### Crystals that contain iridium and their Poisson's ratio and mean nearest-neighbour distance

The Poisson's ratio and mean nearest-neighbour distance given here for 10 crystals that contain iridium are calculated values, obtained with LDA in GPAW.

\begin{tabular}{lrrr}
\hline
crystal & structure & Poisson's ratio & mean nearest-neighbour distance (Å) \\
\hline
Al2CoIr & P4/mmm & 0.27 & 2.4786 \\
TaMnAlIr & F-43m & 0.29 & 2.6025 \\
Al2CuIr & P4/mmm & 0.31 & 2.5601 \\
Hg2Ir & P4/mmm & 0.33 & 2.7174 \\
AlIr & CsCl type & 0.33 & 2.5726 \\
TiIrSb & half-Heusler & 0.33 & 2.6218 \\
CuIr & WC type & 0.34 & 2.6052 \\
Y3AgIr2 & P-3m1 & 0.34 & 2.9256 \\
CuIr & P4/mmm & 0.36 & 2.6040 \\
Sc3Ag2Ir & P-3m1 & 0.36 & 2.7982 \\
\hline
\end{tabular}

In most cases, the mean nearest-neighbour distance is larger where the Poisson's ratio is higher. One departure is seen for CuIr (P4/mmm), whose Poisson's ratio of 0.36 is higher than the 0.33 of Hg2Ir, while its mean nearest-neighbour distance of 2.6040 Å is smaller than the 2.7174 Å of Hg2Ir. Values of mean nearest-neighbour distance extend from 2.4786 Å, calculated for Al2CoIr, up to 2.9256 Å, calculated for Y3AgIr2.